### Calculated maximum atomic spin moment and density of states near the Fermi level across films with (110) faces

Using BLYP in SIESTA, we calculated the maximum atomic spin moment and density of states near the Fermi level of 11 films with (110) faces, and the results are listed below. The geometries come from an earlier relaxation with PBEsol.

\begin{tabular}{lrrrr}
\hline
crystal & crystal structure & film & max. spin moment of an atom (μB) & DOS within 0.2 eV of the Fermi level (states/eV per atom) \\
\hline
CoNiPt2(110) & Pmmm & 4.3 Å & 2.0 & 1.5 \\
NiMoSi(110) & half-Heusler & 9.8 Å & 0.7 & 1.2 \\
Ti2Co(110) & I4/mmm & 10.4 Å & 0.1 & 1.2 \\
FeCoPt2(110) & Pmmm & 6.5 Å & 3.1 & 1.0 \\
CoCu3(110) & Pmmm & 8.1 Å & 1.6 & 0.9 \\
FeNi2Pt(110) & Imma & 6.3 Å & 3.1 & 0.9 \\
Fe3Si(110) & Fm-3m & 5.9 Å & 2.6 & 0.9 \\
FeCo2NiB2(110) & Fmm2 & 7.2 Å & 2.7 & 0.9 \\
MnCoNiPd(110) & Pmm2 & 6.3 Å & 3.8 & 0.9 \\
TiCu2Au(110) & P4/mmm & 6.7 Å & 0.8 & 0.8 \\
CoCuSi(110) & – & 8 Å, Cu at the surface & 0.1 & 0.8 \\
\hline
\end{tabular}

Knowing the maximum atomic spin moment of a crystal in this set tells you little about its density of states near the Fermi level. Splitting the table, the 4 entries that contain iron come out at a mean maximum atomic spin moment of 2.9 μB, compared with 1.3 μB for the remainder.